### Calculated electron affinity and minimum direct gap for a set of films with (11-20) faces that contain sulfur

The following table presents the electron affinity and minimum direct gap of 12 films with (11-20) faces that contain sulfur, as calculated with r2SCAN using VASP.

```
crystal           crystal structure   film  electron affinity (eV)  minimum direct gap (eV)
Ga4CdAs4S(11-20)                R3m  6.0 Å                    4.57                     0.95
KYS2(11-20)                    R-3m  4.1 Å                    2.01                     3.55
Hg5Te2S3(11-20)                 R3m  6.6 Å                    4.35                     1.29
Pb5Se2S3(11-20)                R-3m  4.2 Å                    3.00                     1.95
Li2S(11-20)                P6_3/mmc  7.8 Å                    1.36                     3.92
Mg4Se3S(11-20)                P-6m2  4.5 Å                    2.92                     3.21
MgBeHgS3(11-20)                P3m1  7.7 Å                    3.72                     2.32
Pb3Se2S(11-20)                P-3m1  8.5 Å                    3.30                     1.56
CdHgSeS(11-20)                  R3m  8.5 Å                    4.54                     1.35
Hg2SeS(11-20)                  P3m1  8.5 Å                    4.60                     1.08
MgHg2S3(11-20)                 P3m1  4.1 Å                    3.97                     2.17
GaInS3(11-20)                   R3c  9.5 Å                    5.28                     1.50
```

Crystals with a larger minimum direct gap generally have a smaller electron affinity, although the relation is not strict. MgBeHgS3(11-20) and Pb5Se2S3(11-20) do not follow the tendency. The minimum direct gap is 2.32 eV for MgBeHgS3(11-20) and 1.95 eV for Pb5Se2S3(11-20), so larger for MgBeHgS3(11-20), while the electron affinity of MgBeHgS3(11-20) (3.72 eV) is larger than that of Pb5Se2S3(11-20) (3.00 eV).

A further exception is found for MgHg2S3(11-20) and Pb3Se2S(11-20): MgHg2S3(11-20) has the larger minimum direct gap of the two (2.17 eV against 1.56 eV), yet its electron affinity of 3.97 eV is larger than that of Pb3Se2S(11-20) (3.30 eV). Of all the entries, GaInS3(11-20) shows the largest electron affinity (5.28 eV), while Li2S(11-20) shows the smallest electron affinity (1.36 eV).